The table holds calculated net spin moments per atom. It covers 6 crystals that contain antimony. The method is LDA, and the program is GPAW. The crystal structures were relaxed with PBE+D3(BJ) before these calculations. The column of mean atomic mass comes from the chemical formula alone.

```
crystal           net moment per atom (μB)  mean atomic mass (u)
FeSbS4 (Cm)                            0.0                 50.97
VSbTe2Se2 (P2/m)                       0.0                 97.64
VSbP2Cl2 (P-6m2)                       0.0                 50.93
VSbSe4 (P-6m2)                         0.1                 81.43
VSbS4 (P3m1)                           0.2                 50.16
V2SbAsS6 (Cm)                          0.4                 49.09
```

VSbP2Cl2 and VSbS4 share almost the same mean atomic mass: 50.93 u against 50.16 u. Their net spin moment per atom differs clearly: 0.0 μB against 0.2 μB. A higher mean atomic mass tends to go with a smaller net spin moment per atom. Compare VSbSe4 with VSbP2Cl2. The mean atomic mass of VSbSe4, 81.43 u, is higher than the 50.93 u of VSbP2Cl2. The net spin moment per atom of VSbSe4, 0.1 μB, is larger than the 0.0 μB of VSbP2Cl2. This goes against the tendency. The mean net spin moment per atom is 0.2 μB for the 3 crystals that contain sulfur. For the remaining crystals it is 0.0 μB.